Elastic constant C11 and shear modulus of crystals of two elements

For each of 10 crystals of two elements, we calculated the elastic constant C11 and shear modulus with SevenNet-0, using SevenNet.

| crystal | C11 (GPa) | shear modulus (GPa) |
|---|---|---|
| TiO2 (Pa-3) | 388.4 | 99.17 |
| HfN (rock salt) | 490.0 | 93.22 |
| ZrO2 (P4_2/mnm) | 216.4 | 77.78 |
| SiO2 (P3_221) | 82.4 | 43.27 |
| TiAl (P4/mmm) | 134.4 | 24.63 |
| Y2S3 (P-3m1) | 104.3 | 17.97 |
| In3Cu5 (P-6m2) | 128.8 | 14.76 |
| K2O (antifluorite) | 72.4 | 14.56 |
| NiAu3 (Cu3Au type) | 166.4 | 14.04 |
| Mg3Bi2 (Pn-3m) | 31.3 | 5.51 |

Sorting the table by shear modulus shows the elastic constant C11 mostly increasing along with it. SiO2 goes against the trend when set beside NiAu3. Its shear modulus is higher, 43.27 GPa against 14.04 GPa, while its elastic constant C11 is lower, 82.4 GPa against 166.4 GPa. HfN has the highest elastic constant C11 in the set, at 490.0 GPa, while the lowest elastic constant C11 belongs to Mg3Bi2, at 31.3 GPa.